Mean nearest-neighbour distance and formation energy of crystals of two elements

The mean nearest-neighbour distance and formation energy of 9 crystals of two elements in this table come from SevenNet-0 calculations in SevenNet 0.13.0. Mean atomic masses come from the formulas, not from the calculations.

| crystal | mean nearest-neighbour distance (Å) | mean atomic mass (u) | formation energy (eV/atom) |
|---|---|---|---|
| Al4C3 (R-3m) | 1.9777 | 20.57 | -0.152 |
| Co3Cu5 (P-6m2) | 2.3302 | 61.82 | 0.346 |
| Pd3P (Pnma) | 2.3589 | 87.56 | -0.473 |
| Co2W (cubic Laves) | 2.4809 | 100.57 | -0.099 |
| MgSe (P6_3mc) | 2.5969 | 51.64 | -1.255 |
| IrRu3 (Pmm2) | 2.6450 | 123.86 | -0.038 |
| ZrAs (R3m) | 2.7299 | 83.07 | -1.101 |
| In2Au (I4/mmm) | 3.0215 | 142.20 | -0.102 |
| LaIn3 (Cu3Au type) | 3.3940 | 120.84 | -0.499 |

Where the mean nearest-neighbour distance is larger, the mean atomic mass is usually higher too. MgSe does not fit this trend. Its mean nearest-neighbour distance is larger than that of Pd3P (2.5969 Å against 2.3589 Å), yet its mean atomic mass is lower (51.64 u against 87.56 u). A further exception: ZrAs has a larger mean nearest-neighbour distance than Co2W, 2.7299 Å against 2.4809 Å, but its mean atomic mass is lower, 83.07 u against 100.57 u. The largest mean nearest-neighbour distance belongs to LaIn3 (3.3940 Å), the smallest to Al4C3 (1.9777 Å). With almost equal mean nearest-neighbour distance (2.5969 Å and 2.6450 Å), MgSe and IrRu3 still differ in mean atomic mass, at 51.64 u and 123.86 u.